**Calculated effective hole mass, effective electron mass, band gap and mean nearest-neighbour distance of crystals that contain phosphorus**

This table contains effective hole mass, effective electron mass, band gap and mean nearest-neighbour distance of 13 crystals that contain phosphorus. The values come from rev-vdW-DF2 calculations run in VASP 6.6.1.

```
crystal   structure  hole mass (mₑ)  electron mass (mₑ)  band gap (eV)  mean nearest-neighbour distance (Å)
GaB3P2N2      P-6m2           0.207                 0.4            0.7                               1.7807
CdPTe3          R-3           0.366                 0.2            0.4                               2.5459
NaPO3           R3m           2.215                 0.6            2.7                               1.6590
B4PN3          Imm2           0.771                 0.5            1.4                               1.5084
SiGeP2          R3m           0.506                 0.4            0.9                               2.2939
LiPO2          P4mm           0.894                 0.6            0.6                               1.8411
P2S3           Pnma           0.638                 0.3            0.8                               2.1627
YbGePCl         R3m           0.768                 0.4            1.1                               2.6082
GaB5P3N3      P-6m2           0.193                 0.3            0.6                               1.7523
AgPO3           R3m           2.630                 0.4            1.2                               1.6929
AlB3PN3        Imm2           0.555                 0.5            1.2                               1.5515
AgBiPCl         R3m           0.480                 0.3            0.5                               2.7432
GaAsP2S6       P2_1           0.672                 0.9            0.9                               2.1421
```

The band gap ranges from 0.4 eV for CdPTe3 to 2.7 eV for NaPO3. The data show a tendency for effective hole mass to increase with band gap: entries with a larger band gap mostly have a larger effective hole mass. Compared with LiPO2, AlB3PN3 has a larger band gap (1.2 eV against 0.6 eV) but a smaller effective hole mass (0.555 mₑ against 0.894 mₑ), contrary to the tendency. Mean band gap: 1.5 eV for the 3 crystals that contain oxygen, 0.8 eV for the remaining ones.